For 8 crystals that contain gallium I computed the mean nearest-neighbour distance, density and density of states near the Fermi level with RPBE. The calculations were carried out in SIESTA 5.4.2, and the table summarizes the results.

| crystal | structure | mean nearest-neighbour distance (Å) | density (g/cm³) | DOS within 0.2 eV of the Fermi level (states/eV per atom) |
|---|---|---|---|---|
| AlGaO3 | cubic perovskite | 2.0037 | 4.74 | 0.47 |
| Ca2GaAuO4 | P4/mmm | 2.2419 | 5.92 | 0.14 |
| GaB2Sb3 | P3m1 | 2.3804 | 5.52 | 0.06 |
| Ga2Au | antifluorite | 2.7287 | 8.93 | 0.34 |
| Ga2Pt | antifluorite | 2.6331 | 9.88 | 0.43 |
| Al3Ga3Ni2Pt2 | Pm | 2.5115 | 8.39 | 0.23 |
| GaInTe2 | P4/mmm | 3.1083 | 6.03 | 0.50 |
| Ga2PN | P3m1 | 2.1198 | 4.54 | 0.08 |

In this set, the density is highest for Ga2Pt and lowest for Ga2PN, at 9.88 g/cm³ and 4.54 g/cm³ respectively. As a rule, though not without exception, a crystal with a larger mean nearest-neighbour distance also has a higher density here. An exception is GaInTe2: its mean nearest-neighbour distance of 3.1083 Å is larger than that of Ga2Pt (2.6331 Å), but its density is lower, 6.03 g/cm³ compared with 9.88 g/cm³.